The table lists 6 point defects in crystals that contain tantalum with their maximum shift of a host atom and maximum atomic spin moment, calculated with r2SCAN in VASP 6.6.1.

| crystal | crystal structure | defect | max. shift of a host atom (Å) | max. spin moment of an atom (μB) |
|---|---|---|---|---|
| KTaO3 | cubic perovskite | K vacancy, cell of 34 atoms | 0.03 | 0.05 |
| TaRuSb | half-Heusler | Ru-on-Sb antisite, cell of 24 atoms | 0.06 | 0.58 |
| Li2TaNbO6 | R3 | Li-on-Ta antisite, cell of 40 atoms | 0.16 | 0.87 |
| TaNbV2O8 | Cmm2 | V vacancy (site 2 of 2), cell of 23 atoms | 0.26 | 1.17 |
| Lu2TaNbO8 | P2 | Nb-on-Lu antisite (site 2 of 2), cell of 24 atoms | 0.07 | 1.37 |
| TaVO5 | Pnma | O vacancy (site 1 of 4), cell of 27 atoms | 0.34 | 1.45 |

The O vacancy in TaVO5 has the largest maximum shift of a host atom in the table, 0.34 Å, and the K vacancy in KTaO3 the smallest, 0.03 Å. A larger maximum shift of a host atom tends to go with a larger maximum atomic spin moment in this table. For the Li-on-Ta antisite in Li2TaNbO6 and the Nb-on-Lu antisite in Lu2TaNbO8, the maximum shift of a host atom is 0.16 Å and 0.07 Å, and the maximum atomic spin moment is 0.87 μB and 1.37 μB. Here the crystal with the larger maximum shift of a host atom has the smaller maximum atomic spin moment, against the tendency.